## Calculated density of states near the Fermi level and lattice parameter a of crystals of space group P-3m1

Table 1 gives calculated values of density of states near the Fermi level and lattice parameter a for 8 crystals of space group P-3m1. The calculations used MS-B86bl and were run in VASP. The mean atomic mass requires no calculation beyond the formula of each crystal.

| crystal | DOS within 0.2 eV of the Fermi level (states/eV per atom) | a (Å) | mean atomic mass (u) |
|---|---|---|---|
| Nb4W5 | 0.52 | 4.5410 | 143.4 |
| Ta4W5 | 0.61 | 4.5307 | 182.6 |
| Ti4W5 | 1.30 | 4.5207 | 123.4 |
| W5Mo4 | 0.50 | 4.4663 | 144.8 |
| Al4W5 | 0.79 | 4.4563 | 114.1 |
| Pr2TeO2 | 1.91 | 4.0358 | 88.3 |
| Pr2SeO2 | 1.67 | 3.9922 | 78.6 |
| TaNbN2 | 0.26 | 2.9125 | 75.5 |

Crystals with a larger lattice parameter a tend to have a higher mean atomic mass. The trend does not hold for Nb4W5 relative to Ta4W5. The lattice parameter a is larger for Nb4W5 (4.5410 Å) than for Ta4W5 (4.5307 Å). The mean atomic mass of Nb4W5 (143.4 u) is nonetheless lower than that of Ta4W5 (182.6 u). The lattice parameter a is almost identical for Ta4W5 (4.5307 Å) and Ti4W5 (4.5207 Å). The mean atomic mass, by contrast, is 182.6 u for Ta4W5 and 123.4 u for Ti4W5.